### Point defects in crystals that contain tellurium: change in volume per atom and distance to the site's neighbours

The table lists the change in volume per atom and distance to the site's neighbours of 19 point defects in crystals that contain tellurium. All values were calculated with LDA in CP2K 2026.2.

```json
[
  {"crystal": "K4TeSe", "crystal structure": "R-3m", "defect": "25% I", "change in volume (%)": 5.306, "mean distance to neighbours (Å)": 3.58},
  {"crystal": "Mo4Te5Se3", "crystal structure": "Pm", "defect": "25% In", "change in volume (%)": 4.025, "mean distance to neighbours (Å)": 2.93},
  {"crystal": "ZrTeSe", "crystal structure": "P-6m2", "defect": "Sb-doped, cell of 24 atoms", "change in volume (%)": 2.801, "mean distance to neighbours (Å)": 2.83},
  {"crystal": "CdHg4Te5", "crystal structure": "I-4m2", "defect": "12.5% In", "change in volume (%)": 1.459, "mean distance to neighbours (Å)": 2.85},
  {"crystal": "GeSb2Te4", "crystal structure": "R-3m", "defect": "6.25% I, +1.5% biaxial strain in the (0001) plane", "change in volume (%)": 1.090, "mean distance to neighbours (Å)": 3.24},
  {"crystal": "Zr2Te3Se", "crystal structure": "P3m1", "defect": "8.33% I, −0.5% biaxial strain in the (0001) plane", "change in volume (%)": 0.568, "mean distance to neighbours (Å)": 2.97},
  {"crystal": "TiTe2", "crystal structure": "CdI2 type", "defect": "5.56% Bi, −1.6% biaxial strain in the (0001) plane", "change in volume (%)": -0.115, "mean distance to neighbours (Å)": 2.85},
  {"crystal": "Bi2TeI", "crystal structure": "R-3m", "defect": "6.25% Pb, −1.6% biaxial strain in the (0001) plane", "change in volume (%)": -0.611, "mean distance to neighbours (Å)": 3.17},
  {"crystal": "GaInTe2", "crystal structure": "P3m1", "defect": "5.56% Br", "change in volume (%)": -0.710, "mean distance to neighbours (Å)": 2.82},
  {"crystal": "Sc2Ge2Te5", "crystal structure": "P-3m1", "defect": "Sb-doped, cell of 36 atoms", "change in volume (%)": -0.828, "mean distance to neighbours (Å)": 2.83},
  {"crystal": "Ge4SnTe4S", "crystal structure": "R3m", "defect": "Se-doped, cell of 30 atoms", "change in volume (%)": -1.044, "mean distance to neighbours (Å)": 2.87},
  {"crystal": "Mo4Te7Se", "crystal structure": "P3m1", "defect": "4.76% Sb", "change in volume (%)": -1.180, "mean distance to neighbours (Å)": 2.70},
  {"crystal": "BiTe", "crystal structure": "P-3m1", "defect": "As-doped, cell of 36 atoms", "change in volume (%)": -1.215, "mean distance to neighbours (Å)": 2.97},
  {"crystal": "HgTe", "crystal structure": "zinc blende", "defect": "As-doped, cell of 32 atoms", "change in volume (%)": -1.708, "mean distance to neighbours (Å)": 2.55},
  {"crystal": "Te", "crystal structure": "P3_121", "defect": "As-doped, cell of 27 atoms", "change in volume (%)": -1.770, "mean distance to neighbours (Å)": 2.73},
  {"crystal": "TiMoTe3Se", "crystal structure": "P3m1", "defect": "8.33% Cl", "change in volume (%)": -1.839, "mean distance to neighbours (Å)": 2.45},
  {"crystal": "As2Te3", "crystal structure": "R-3m", "defect": "Ag-doped, cell of 35 atoms", "change in volume (%)": -2.751, "mean distance to neighbours (Å)": 2.75},
  {"crystal": "Mo2Te3S", "crystal structure": "Cm", "defect": "8.33% P", "change in volume (%)": -2.987, "mean distance to neighbours (Å)": 2.40},
  {"crystal": "GeSb4Te7", "crystal structure": "P-3m1", "defect": "25% Ti", "change in volume (%)": -4.223, "mean distance to neighbours (Å)": 2.83}
]
```

Crystals with a larger change in volume per atom mostly have a larger distance to the site's neighbours. One exception is Sb-doped ZrTeSe. It has a larger change in volume per atom than As-doped BiTe (2.801 % against -1.215 %), but a smaller distance to the site's neighbours (2.83 Å against 2.97 Å). Mo4Te7Se with 4.76% Sb and GeSb4Te7 with 25% Ti are another exception. Mo4Te7Se with 4.76% Sb has the larger change in volume per atom (-1.180 % against -4.223 %), but its distance to the site's neighbours is smaller: 2.70 Å against 2.83 Å. The 6 crystals that contain selenium have a mean change in volume per atom of 1.614 %. The others have a mean of -1.186 %.